## Point defects in crystals that contain titanium, with calculated distance to the site's neighbours and change in volume per atom

For 15 point defects in crystals that contain titanium, the distance to the site's neighbours and change in volume per atom given here were computed at the PBEsol level using GPAW.

| crystal | crystal structure | defect | mean distance to neighbours (Å) | change in volume (%) |
|---|---|---|---|---|
| HfTi3O8 | Cmmm | 12.5% N | 2.04 | 2.051 |
| Ti2TaNbSi4 | Pmmm | Al-doped, cell of 32 atoms | 2.77 | 0.423 |
| Ti2SiGe | Pmma | 25% Sb | 2.72 | 3.614 |
| HfTiO4 | I-4m2 | Pd-doped, cell of 30 atoms | 2.01 | 0.539 |
| Mg3Ti2O7 | Cmc2_1 | 25% V | 1.93 | −0.803 |
| TiC | rock salt | P-doped, cell of 32 atoms | 2.29 | 3.087 |
| Ti3Ga4Mo3 | Amm2 | 25% Si | 2.55 | −1.491 |
| Ti5TaAl2C4 | P3m1 | 25% Zn | 2.95 | −0.190 |
| HfTiGe2 | Amm2 | 12.5% Zr | 2.96 | 0.095 |
| TiPt8 | I4/mmm | 12.5% Ni | 2.72 | −2.946 |
| Hf4Ti2C3N3 | C2/m | 16.7% B | 2.24 | 0.841 |
| TiSi2 | Fddd | Hf-doped, cell of 36 atoms | 2.72 | 1.297 |
| HfTi3C2N2 | P4/mmm | Sn-doped, cell of 32 atoms | 2.24 | 1.928 |
| TiNbN2 | I4_1/amd | 25% S | 2.49 | 20.498 |
| HfTiN2 | P3m1 | 16.7% O | 2.25 | 0.312 |

The distance to the site's neighbours is largest for HfTiGe2 with 12.5% Zr and smallest for Mg3Ti2O7 with 25% V, with values of 2.96 Å and 1.93 Å respectively. Comparing the distance to the site's neighbours with the change in volume per atom across the table reveals no consistent pattern. A mean distance to the site's neighbours of 1.99 Å is found for the 3 crystals that contain oxygen, against 2.58 Å for all other entries.